**Band gap and density of crystals that contain magnesium**

This table covers band gap and density for 20 crystals that contain magnesium. The numbers come from calculations. They were run in the unnamed plane-wave code with r2SCAN.

```
crystal        structure  band gap (eV)  density (g/cm³)
Y3Mg2Zn            P-3m1           0.00              4.1
MgGa2As2            R-3m           0.00              4.9
La2MgZn           P4/mmm           0.00              5.3
Sr2CaMgCu4Sb4       C2/m           0.00              5.7
MgScCu2          Heusler           0.00              5.1
LaMg2Ge2           P-3m1           0.00              4.4
LiMgC12           P6/mmm           0.00              2.4
MgBi2O6           Pmn2_1           0.54              7.5
MgGaInSnN4            Pm           0.92              5.8
CaMg2Sb2           P-3m1           1.20              3.9
Mg2ZrHfO6         P4/mmm           1.44              5.1
SrMg2As2           P-3m1           1.74              3.8
MgZnSeS             P3m1           2.33              3.7
MgCd2WO6            I4/m           2.39              7.7
MgZn3C4N8           R-3m           2.46              3.7
MgZnO2                Cm           2.55              4.3
MgSn2TeO6          Fm-3m           2.65              6.4
MgZnSn2O6             R3           2.73              6.2
Mg2SiSnN4           P2_1           2.79              4.3
MgTiO3              C2/m           3.27              3.8
```

In this set, the density does not follow the band gap in any clear way. Consider the crystals that contain oxygen. There are 7 of them. On average their density is 5.9 g/cm³, against 4.4 g/cm³ for the others. A calculated result says nothing about synthesis. Some of these crystals have only been predicted.